Point defects in crystals that contain nitrogen, with computed gap between filled and empty levels and maximum atomic spin moment

The table below lists the gap between filled and empty levels and maximum atomic spin moment of 16 point defects in crystals that contain nitrogen, as calculated with LAK in VASP 6.6.1. The geometries were taken from an earlier relaxation carried out with r2SCAN.

| crystal | crystal structure | defect | gap between filled and empty levels (eV) | max. spin moment of an atom (μB) |
|---|---|---|---|---|
| SiGe2Sn3N8 | Imm2 | Sn vacancy (4-fold site), cell of 27 atoms | 0.000 | 0.41 |
| Mg3WN4 | Pmn2_1 | Ta-doped, cell of 32 atoms | 0.000 | 0.17 |
| Sc3AlIn2N6 | P4mm | In vacancy (site 2 of 2), cell of 47 atoms | 0.000 | 0.31 |
| Hf3Si3N8 | C2 | Ga-doped, cell of 28 atoms | 0.000 | 0.21 |
| ZnGeN2 | R3m | Ge vacancy, cell of 27 atoms | 0.000 | 0.88 |
| Al2GaInN4 | I-4 | Hg-doped, cell of 32 atoms | 0.000 | 0.17 |
| Hf2SN2 | P-3m1 | V-doped, cell of 30 atoms | 0.000 | 1.06 |
| Y3InN4 | R-3m | Cd-doped, cell of 32 atoms | 0.000 | 0.11 |
| Zr3Sn3N8 | R-3m | Zr vacancy (6-fold site), cell of 27 atoms | 0.000 | 0.41 |
| GaAl3N4 | Cm | Cd-doped, cell of 32 atoms | 0.020 | 0.24 |
| Si3Ge3N8 | P3 | Ge vacancy (site 1 of 2), cell of 27 atoms | 0.340 | 0.70 |
| AlIn2N3 | P3m1 | In vacancy (site 2 of 2), cell of 23 atoms | 0.633 | 0.60 |
| AlBN2 | P-4m2 | Pb-doped, cell of 32 atoms | 0.805 | 0.16 |
| Si2SnN4 | Cc | Sn vacancy, cell of 27 atoms | 0.997 | 0.62 |
| SrMg2N2 | P4mm | C-doped, cell of 40 atoms | 1.018 | 0.32 |
| Si2GeN4 | P1 | N vacancy (site 8 of 16), cell of 27 atoms | 1.327 | 0.18 |

When the maximum atomic spin moment is compared with the gap between filled and empty levels, no consistent pattern is found for these crystals. The largest maximum atomic spin moment in the table is found for V-doped Hf2SN2, at 1.06 μB, and the smallest maximum atomic spin moment for Cd-doped Y3InN4, at 0.11 μB.